The table covers 10 point defects in crystals that contain calcium. Their substitution energy and distance to the site's neighbours were not measured but calculated, using SevenNet-l3i5 as implemented in SevenNet 0.13.0.

| crystal | crystal structure | defect | substitution energy (eV) | mean distance to neighbours (Å) |
|---|---|---|---|---|
| BaCaTi2O6 | Amm2 | N-doped, cell of 30 atoms | 4.90 | 1.8866 |
| Ca3PbF8 | Cmmm | Cl-doped, cell of 24 atoms | 3.06 | 2.9032 |
| CaCuO2 | P4/mmm | Cl-doped, cell of 32 atoms | 1.83 | 2.1624 |
| SrCa2Cu3O6 | Cmmm | Cl-doped, cell of 24 atoms | 1.62 | 2.2300 |
| CaCuP | P6_3/mmc | Hg-doped, cell of 24 atoms | 1.17 | 2.5343 |
| CaAgP | P-62m | Cd-doped, cell of 27 atoms | 0.03 | 3.0712 |
| CaZn2Sb2 | P-3m1 | Al-doped, cell of 30 atoms | 0.02 | 2.7291 |
| Ca3SbN | Pm-3m | As-doped, cell of 35 atoms | 0.01 | 3.4051 |
| CaTe | rock salt | Br-doped, cell of 32 atoms | -0.84 | 3.2680 |
| CaCoAgAs2 | I-4m2 | Pd-doped, cell of 30 atoms | -1.37 | 2.7992 |

A higher substitution energy tended to go with a smaller distance to the site's neighbours in this table. Cl-doped Ca3PbF8 and Hg-doped CaCuP did not fit this. The substitution energy of Cl-doped Ca3PbF8 was higher (3.06 eV against 1.17 eV), but its distance to the site's neighbours, 2.9032 Å, was larger than the 2.5343 Å of Hg-doped CaCuP. The substitution energy ranged from -1.37 eV for Pd-doped CaCoAgAs2 to 4.90 eV for N-doped BaCaTi2O6. The mean substitution energy was 2.78 eV for the 3 crystals that contain oxygen and 0.30 eV for the rest.

The energies listed are for neutral defects, taking the pure elements as the source and sink of exchanged atoms.